We report the mean nearest-neighbour distance and formation energy of 11 crystals of three elements, calculated at the PET-OMAD-S level with UPET 0.3.1.

| crystal | structure | mean nearest-neighbour distance (Å) | formation energy (eV/atom) |
|---|---|---|---|
| Ti2CN | Cmmm | 2.1071 | -1.500 |
| Mg3SeS2 | Cmcm | 2.5991 | -1.389 |
| ZrHf2B6 | R-3m | 2.0424 | -1.060 |
| MgBeSe2 | P3m1 | 2.3112 | -0.915 |
| TaNbC2 | P3m1 | 2.2152 | -0.662 |
| SrGa2Au3 | P6/mmm | 2.7639 | -0.479 |
| AlCN2 | P6_3/mmc | 1.4681 | -0.258 |
| InBN2 | P-4m2 | 1.7773 | -0.099 |
| Si3GeSn2 | Cm | 2.4457 | 0.085 |
| TiTaAg2 | P-6m2 | 2.8014 | 0.183 |
| Pt2NCl | P-4m2 | 2.1234 | 0.314 |

Mean nearest-neighbour distances range from 1.4681 Å for AlCN2 to 2.8014 Å for TiTaAg2. The tabulated values show no consistent link between mean nearest-neighbour distance and formation energy. Nearly the same mean nearest-neighbour distance (2.1071 Å, 2.1234 Å) does not imply similar formation energy, as Ti2CN (-1.500 eV/atom) and Pt2NCl (0.314 eV/atom) show.